# Project table of crystals of three elements with mean nearest-neighbour distance, shear modulus and maximum zone-centre phonon frequency without LO shift

This table holds the mean nearest-neighbour distance, shear modulus and maximum zone-centre phonon frequency without LO shift for 10 crystals of three elements. None of it is measured: the numbers were computed with PET-OMat-S, using UPET 0.3.1.

```
crystal,structure,mean nearest-neighbour distance (Å),shear modulus (GPa),"max. phonon at Γ, no LO shift (cm⁻¹)"
Si3Pb2C5,C2,1.9742,117,794.9
Ta4CN,P-3,2.1749,121,675.4
Ta2WC3,Cmcm,2.1939,183,645.5
Sc5In2N7,C2/m,2.2418,117,601.4
Mn3SeS2,I-4m2,2.4691,19,277.6
GaNi6Bi,Pmm2,2.5288,41,254.7
AlCuPt,half-Heusler,2.5374,11,257.3
V6BiSb,P-6m2,2.5821,22,278.1
KScGa8,C2/m,2.6909,19,219.0
TaAl2Co,I4/mmm,2.7084,36,330.2
```

The highest maximum zone-centre phonon frequency without LO shift belongs to Si3Pb2C5, with 794.9 cm⁻¹, and the lowest maximum zone-centre phonon frequency without LO shift to KScGa8, with 219.0 cm⁻¹. Crystals with a higher maximum zone-centre phonon frequency without LO shift tend to have a higher shear modulus as well, though this is a tendency and not a strict rule. Take Si3Pb2C5 (maximum zone-centre phonon frequency without LO shift 794.9 cm⁻¹, shear modulus 117 GPa) and Ta2WC3 (maximum zone-centre phonon frequency without LO shift 645.5 cm⁻¹, shear modulus 183 GPa). The first has the higher maximum zone-centre phonon frequency without LO shift, but its shear modulus is lower, which goes against the trend. Averaged over the 3 crystals that contain carbon, the maximum zone-centre phonon frequency without LO shift is 705.3 cm⁻¹, compared with 316.9 cm⁻¹ for the remaining ones.